Below are 15 crystals that contain indium with their band gaps. The values come from WC calculations run in Quantum ESPRESSO. The structures were relaxed with a different method, PBEsol, before these calculations. The mean atomic mass is not a calculated result. It follows from the chemical formula.

| crystal | mean atomic mass (u) | band gap (eV) |
|---|---|---|
| Zn2GaIn3O8 (R-3m) | 48.1 | 1.336 |
| Ga3InP4 (P-4m2) | 56.0 | 1.221 |
| Y2AlInN4 (P3m1) | 47.0 | 1.137 |
| Al4In2As5P (Cm) | 61.9 | 1.117 |
| GaInP2 (P-4m2) | 61.6 | 0.860 |
| InS (Pnnm) | 73.4 | 0.820 |
| AlGaIn2N4 (P3m1) | 47.8 | 0.479 |
| InTlS2 (R-3m) | 95.8 | 0.356 |
| GaIn2 (I4/mmm) | 99.8 | 0.000 |
| InAu3 (Pmmn) | 176.4 | 0.000 |
| GaInSb2 (P-4m2) | 107.0 | 0.000 |
| InSb (wurtzite) | 118.3 | 0.000 |
| SrInPb (Pnma) | 136.5 | 0.000 |
| Al2InSbP2 (P3m1) | 58.7 | 0.000 |
| In2PN (P3m1) | 68.7 | 0.000 |

With 47.0 u and 47.8 u, Y2AlInN4 and AlGaIn2N4 have almost equal mean atomic masses. Their band gaps, 1.137 eV and 0.479 eV, are clearly apart. Where the mean atomic mass is higher, the band gap is mostly smaller. Not every crystal fits. InS has the higher mean atomic mass (73.4 u, against 58.7 u for Al2InSbP2) but the larger band gap (0.820 eV, against 0.000 eV). Al4In2As5P and AlGaIn2N4 also go against the tendency. Al4In2As5P has the higher mean atomic mass (61.9 u against 47.8 u), yet its band gap is larger than that of AlGaIn2N4: 1.117 eV against 0.479 eV. Crystals that contain antimony, 3 in all, average 0.000 eV in band gap, against 0.611 eV for the rest.

Such calculations leave open whether every one of these crystals can be made. Some of them exist only on paper.